Calculated mean nearest-neighbour distance and surface energy of films with (0001) faces that contain oxygen

In the table that follows, 20 films with (0001) faces that contain oxygen are listed together with their mean nearest-neighbour distance and surface energy. These values were not measured but calculated, with SevenNet-0 in SevenNet.

| crystal | crystal structure | film | mean nearest-neighbour distance (Å) | surface energy (J/m²) |
|---|---|---|---|---|
| GeO2(0001) | P3_221 | 5.8 Å | 1.71 | 1.55 |
| TiCoO3(0001) | R-3 | 9.3 Å | 1.91 | 0.61 |
| LaOF(0001) | R-3m | 13.4 Å | 2.47 | 0.81 |
| AlGaO3(0001) | R-3 | 17.7 Å | 1.88 | 0.90 |
| MgSiO3(0001) | R-3 | 4.6 Å | 1.82 | 1.01 |
| La2O3(0001) | P-3m1 | 18.5 Å | 2.44 | 0.67 |
| Ga2O3(0001) | R-3c | 9.0 Å | 1.90 | 0.82 |
| Gd2O3(0001) | P-3m1 | 17.5 Å | 2.33 | 0.78 |
| Ti2O3(0001) | R-3c | 4.6 Å | 1.90 | 0.98 |
| Eu2O3(0001) | P-3m1 | 6.0 Å | 2.36 | 0.51 |
| Ga3NO3(0001) | P6_3/m | 7.8 Å | 1.83 | 1.00 |
| Al2O3(0001) | R-3c | 10.8 Å | 1.82 | 1.53 |
| K2O(0001) | P-3 | 13.6 Å | 2.65 | -0.20 |
| InCu3O2(0001) | R-3m | 6.5 Å | 1.92 | 0.24 |
| In2O3(0001) | R-3c | 9.7 Å | 2.10 | 0.96 |
| Sc2O3(0001) | P-3m1 | 11.1 Å | 2.12 | 0.39 |
| ZnSnO3(0001) | R-3 | 14.3 Å | 2.02 | 0.32 |
| SiO2(0001) | P3_221 | 9.2 Å | 1.60 | 2.21 |
| LiTaO3(0001) | R-3 | 9.7 Å | 1.96 | 0.27 |
| Ti3Zn2O8(0001) | R-3m | 4.7 Å | 1.93 | 0.34 |

The surface energy and the mean nearest-neighbour distance largely ran against each other: a higher surface energy usually came with a smaller mean nearest-neighbour distance. One exception was LaOF(0001): its surface energy was higher than that of InCu3O2(0001) (0.81 J/m² against 0.24 J/m²), yet its mean nearest-neighbour distance, 2.47 Å, was larger than the 1.92 Å of InCu3O2(0001). Among the crystals of the table, K2O(0001) had the largest mean nearest-neighbour distance, at 2.65 Å, and SiO2(0001) the smallest, at 1.60 Å.